What follows is a table of maximum gap near the Fermi level and maximum shift of a host atom for 7 point defects in crystals that contain niobium, computed with PBE in Quantum ESPRESSO.

```
crystal	crystal structure	defect	max. gap near the Fermi level (eV)	max. shift of a host atom (Å)
Li2TaNbO6	R3	Ta-on-Nb antisite, cell of 40 atoms	3.583	0.0
NbAlCd2S6	R3	Cd interstitial, cell of 31 atoms	0.991	1.3
KNbO3	Amm2	Li interstitial, cell of 31 atoms	1.900	0.4
LiNbGeO5	Pnma	Li-on-Nb antisite, cell of 32 atoms	2.560	0.4
LaNbSi2O8	I-4m2	Si vacancy (site 2 of 2), cell of 35 atoms	1.339	0.5
ScNbO4	Pmc2_1	Sc vacancy, cell of 23 atoms	2.444	0.2
K2TaNbO6	P4/mmm	K interstitial, cell of 31 atoms	1.784	0.5
```

The Ta-on-Nb antisite in Li2TaNbO6 has the largest maximum gap near the Fermi level here (3.583 eV), and the Cd interstitial in NbAlCd2S6 the smallest (0.991 eV). Mostly, the crystals with a larger maximum gap near the Fermi level show a smaller maximum shift of a host atom. Not every crystal follows the trend. For the Li-on-Nb antisite in LiNbGeO5 the maximum gap near the Fermi level is 2.560 eV, larger than the 2.444 eV of the Sc vacancy in ScNbO4, and still its maximum shift of a host atom (0.4 Å) is larger than that of the Sc vacancy in ScNbO4 (0.2 Å).